### Results for crystals of three elements: minimum direct gaps

Scope: 15 crystals of three elements. Quantities: minimum direct gaps. Method: HSE06@PBE, run in GPAW 26.7.0. The crystal structures were relaxed beforehand with a different method, rev-vdW-DF2. The mean atomic mass is not a calculated result. It follows from the chemical formula.

```
crystal  structure  mean atomic mass (u)  minimum direct gap (eV)
WMoTe4        Pmmn                131.70                    1.253
W3MoSe8      P-6m2                106.60                    1.900
WMoSe4       P-3m1                 99.28                    1.916
PtAsF         P3m1                 96.33                    2.108
SnPbO2        Pma2                 89.48                    2.675
ZrPtS4        P2/m                 69.09                    1.672
CdSnO2        Aem2                 65.78                    2.375
Sn2H2Se       C2/m                 63.68                    1.469
ZnSnO2      P4/nmm                 54.02                    2.106
Sn3SeO6        P-1                 53.11                    2.887
ZnCd2F6       Immm                 44.91                    5.211
Zn3CO          R32                 44.83                    2.530
B8SbN7        Fmm2                 19.14                    2.188
AlBN2        P-62m                 16.45                    3.931
AlB3N4        Pmm2                 14.43                    4.073
```

The extremes of minimum direct gap are 5.211 eV for ZnCd2F6 and 1.253 eV for WMoTe4. Most crystals with a higher mean atomic mass show a smaller minimum direct gap.

One exception is PtAsF against Sn2H2Se: PtAsF has the higher mean atomic mass (96.33 u against 63.68 u), yet its minimum direct gap is larger (2.108 eV against 1.469 eV). The comparison of SnPbO2 with ZnSnO2 gives another exception. The values of mean atomic mass are 89.48 u for SnPbO2 and 54.02 u for ZnSnO2, and those of minimum direct gap are 2.675 eV and 2.106 eV. The mean atomic mass of SnPbO2 is thus higher, while its minimum direct gap is larger. Averaged over the 3 crystals that contain molybdenum, the minimum direct gap is 1.690 eV. Over the remaining crystals it is 2.769 eV. The mean atomic mass of ZnCd2F6, 44.91 u, is close to that of Zn3CO, 44.83 u. Their minimum direct gaps differ clearly: 5.211 eV against 2.530 eV.